Calculations with PBEsol in VASP gave the change in volume per atom and distance to the site's neighbours of 12 point defects in crystals that contain nitrogen, which are collected in the table below.

| crystal | crystal structure | defect | change in volume (%) | mean distance to neighbours (Å) |
|---|---|---|---|---|
| Nb2Mo2CN3 | P3m1 | 25% V | -2.58 | 2.1124 |
| AlIn3N4 | Pm | C-doped, cell of 32 atoms | 0.64 | 2.1010 |
| ScN | I4/mmm | O-doped, −1% biaxial strain in the (001) plane, cell of 32 atoms | -0.17 | 2.2549 |
| B2AsN | C2/m | 25% O, +3% biaxial strain in the (010) plane | 0.95 | 1.5627 |
| YScAlN3 | P3m1 | Zn-doped, cell of 24 atoms | 1.19 | 2.2388 |
| Ge3N4 | P6_3/m | 12.5% O | 3.98 | 1.9414 |
| Ti2CN | Pmm2 | 25% O | -1.22 | 2.1922 |
| GaAlN2 | P-4m2 | 6.25% O | 0.73 | 1.9660 |
| HfN | rock salt | 12.5% Sn | 4.61 | 2.3827 |
| HfPN3 | Amm2 | Si-doped, cell of 30 atoms | 0.95 | 1.7713 |
| CaLi4N2 | I4_1/amd | 12.5% Mg | 4.66 | 1.9494 |
| Zr2Hf3N5 | Immm | 20% C | 1.65 | 2.2682 |

No clear relation between the change in volume per atom and the distance to the site's neighbours was apparent in this table. Of the crystals in the table, HfN with 12.5% Sn had the largest distance to the site's neighbours, at 2.3827 Å, and B2AsN with 25% O the smallest, at 1.5627 Å.